Sheets that contain tellurium: electron affinity, effective hole mass and ionisation energy

For this exercise, 15 sheets that contain tellurium were calculated with r2SCAN+D3(BJ) in VASP, and the table gives their electron affinity, effective hole mass and ionisation energy.

| crystal | form | electron affinity (eV) | hole mass (mₑ) | ionisation energy (eV) |
|---|---|---|---|---|
| Bi2Te3 | 2 layers | 4.380 | 4.8 | 5.3 |
| Mo2TeSe2S | 2 layers | 4.131 | 1.8 | 5.5 |
| BiSbTe2Se | 3 layers | 4.465 | 1.2 | 5.0 |
| WMoTeSe3 | 2 layers | 3.655 | 1.1 | 4.7 |
| Sb4Te5Se | 3 layers | 4.354 | 0.9 | 4.8 |
| Sb2TeSe2 | single layer | 4.571 | 0.6 | 5.6 |
| Bi3SbTe6 | single layer | 4.270 | 0.5 | 5.4 |
| BiSb3Te6 | single layer | 4.208 | 0.5 | 5.2 |
| BiSbTeSe2 | single layer | 4.628 | 0.5 | 5.8 |
| BiSb5Te9 | single layer | 4.213 | 0.5 | 5.1 |
| W2TeSe3 | 2 layers | 3.976 | 0.4 | 5.3 |
| Sb4Te3Se3 | 2 layers | 4.520 | 0.4 | 5.1 |
| BiSbTe3 | single layer | 4.245 | 0.4 | 5.3 |
| CrGeTe3 | 2 layers | 4.554 | 0.2 | 5.2 |
| As2Te3 | 2 layers | 4.204 | 0.2 | 4.8 |

In this table, the effective hole mass and the ionisation energy show no clear relation.